## Calculated density, shear modulus and mean nearest-neighbour distance for crystals of four elements

Listed are 8 crystals of four elements with their density, shear modulus and mean nearest-neighbour distance, all calculated with MACE-MPA-0 as implemented in MACE 0.3.16.

<table>
<tr><th>crystal</th><th>structure</th><th>density (g/cm³)</th><th>shear modulus (GPa)</th><th>mean nearest-neighbour distance (Å)</th></tr>
<tr><td>HfTa2WC4</td><td>R3m</td><td>14.29</td><td>198</td><td>2.2254</td></tr>
<tr><td>SrSi2PbO6</td><td>P4/mmm</td><td>7.17</td><td>111</td><td>2.0152</td></tr>
<tr><td>TaPt4MoSi6</td><td>Pm</td><td>11.26</td><td>88</td><td>2.4549</td></tr>
<tr><td>ScAl2InO6</td><td>P2_1/c</td><td>4.59</td><td>60</td><td>1.8533</td></tr>
<tr><td>NaLiMn2O4</td><td>P2/m</td><td>3.96</td><td>60</td><td>2.0494</td></tr>
<tr><td>GaIn2Cu3O6</td><td>P-3m1</td><td>6.05</td><td>40</td><td>1.9327</td></tr>
<tr><td>Al6Sb3AsP2</td><td>P31m</td><td>3.62</td><td>31</td><td>2.4727</td></tr>
<tr><td>Li2BiPO6</td><td>R3</td><td>5.39</td><td>26</td><td>1.8491</td></tr>
</table>

The shear modulus ranges from 26 GPa for Li2BiPO6 to 198 GPa for HfTa2WC4. The density tends to follow the shear modulus: a higher shear modulus usually comes with a higher density. The tendency does not hold for NaLiMn2O4 and Li2BiPO6. With a higher shear modulus (60 GPa against 26 GPa), NaLiMn2O4 still has a lower density (3.96 g/cm³ against 5.39 g/cm³). Calculations of this kind do not show whether all of these crystals can be made. Some of them exist only on paper.